Crystals that contain magnesium with their calculated minimum direct gaps

This table gives calculated minimum direct gaps for 15 crystals that contain magnesium. The method is LDA, and the calculations were done in GPAW 26.7.0. Before these calculations, the structures had been relaxed with PBEsol. The mean atomic mass is taken from the formula of each crystal. It is not a result of the calculations.

| crystal | structure | mean atomic mass (u) | minimum direct gap (eV) |
|---|---|---|---|
| MgH2 | rutile | 9 | 4.3 |
| MgF2 | rutile | 21 | 6.8 |
| BaNa2MgP2O8 | P-3m1 | 28 | 4.9 |
| Mg2Zn2SiGeO8 | Cm | 29 | 2.1 |
| Mg2AlGa3O8 | R-3m | 29 | 3.5 |
| RbNaMgF4 | P4/mmm | 30 | 4.9 |
| MgZrO3 | I4/mcm | 33 | 2.0 |
| MgZn2O3 | P6_3mc | 34 | 1.3 |
| Mg4Ta2O9 | P-3c1 | 40 | 4.2 |
| Mg3Zn2HgO6 | Cm | 42 | 0.7 |
| MgTaNbO6 | P4_2nm | 44 | 2.5 |
| MgZnSeS | R3m | 50 | 1.8 |
| MgPbS2 | Pmmn | 74 | 1.4 |
| Mg3CdTe4 | P-4m2 | 87 | 1.7 |
| MgPb2Se3 | P-3m1 | 113 | 0.4 |

MgF2 has the largest minimum direct gap in the table, 6.8 eV. The smallest minimum direct gap belongs to MgPb2Se3, at 0.4 eV. In most pairs of crystals, the one with the larger minimum direct gap has the lower mean atomic mass. Compare Mg4Ta2O9 with Mg2Zn2SiGeO8. With 4.2 eV against 2.1 eV, Mg4Ta2O9 has the larger minimum direct gap. Its mean atomic mass, however, is higher, at 40 u against 29 u.